I calculated the volume per atom, Debye temperature and melting point of 6 elemental crystals with r2SCAN in VASP 6.6.1. The results are in the table. A machine-learned potential gave a first melting point, which was then corrected to r2SCAN.

```
crystal       volume per atom (Å³)  elastic Debye temperature (K)  melting point (K)
Sn (diamond)                  35.4                            215                766
Ag (fcc)                      17.3                            222               1000
Ge (diamond)                  22.9                            374               1360
Si (diamond)                  20.1                            662               1781
Ir (fcc)                      14.3                            442               2362
Os (hcp)                      14.0                            480               3126
```

In most cases, the crystal with the higher melting point also has the higher Debye temperature. Ir and Si go against this. The melting point of Ir is higher (2362 K against 1781 K), but its Debye temperature is lower (442 K against 662 K). Averaged over the 3 crystals that have the diamond structure, the melting point is 1302 K, against 2163 K for the rest.